Crystals that contain cadmium: band gap, maximum zone-centre phonon frequency without LO shift, minimum optical phonon frequency and formation energy

For 9 crystals that contain cadmium, band gap, maximum zone-centre phonon frequency without LO shift, minimum optical phonon frequency and formation energy were calculated with PBE in Quantum ESPRESSO and are tabulated below.

| crystal | structure | band gap (eV) | max. phonon at Γ, no LO shift (cm⁻¹) | min. optical phonon at Γ (cm⁻¹) | formation energy (eV/atom) |
|---|---|---|---|---|---|
| TaCd3 | Cu3Au type | 0.000 | 162 | 103.26 | 0.2950 |
| Cd2TeS | P3m1 | 0.000 | 242 | 30.52 | -0.4970 |
| MgCd4TeS4 | I-4m2 | 0.612 | 325 | 30.22 | -0.7352 |
| Cd2AsCl | P3m1 | 0.000 | 199 | 28.78 | -0.4040 |
| CdSnF4 | R-3m | 2.169 | 307 | 53.51 | -2.2241 |
| GaInCdO4 | R3m | 0.610 | 577 | 64.52 | -1.4764 |
| ZnCdTe2 | P-4m2 | 0.725 | 164 | 42.51 | -0.4432 |
| Mg2Cd2TeSe3 | Pmm2 | 1.001 | 274 | 37.01 | -0.8551 |
| ZnCdTe2 | Pmn2_1 | 0.718 | 167 | 28.88 | -0.4377 |

Formation energy and maximum zone-centre phonon frequency without LO shift tend to move in opposite directions across the table. The trend does not hold for Cd2AsCl and ZnCdTe2 (P-4m2): with a higher formation energy (-0.4040 eV/atom against -0.4432 eV/atom), Cd2AsCl has a higher maximum zone-centre phonon frequency without LO shift (199 cm⁻¹ against 164 cm⁻¹). The maximum zone-centre phonon frequency without LO shift ranges from 162 cm⁻¹ for TaCd3 to 577 cm⁻¹ for GaInCdO4.

Such calculations do not show whether all of these crystals can be made, and some exist only on paper.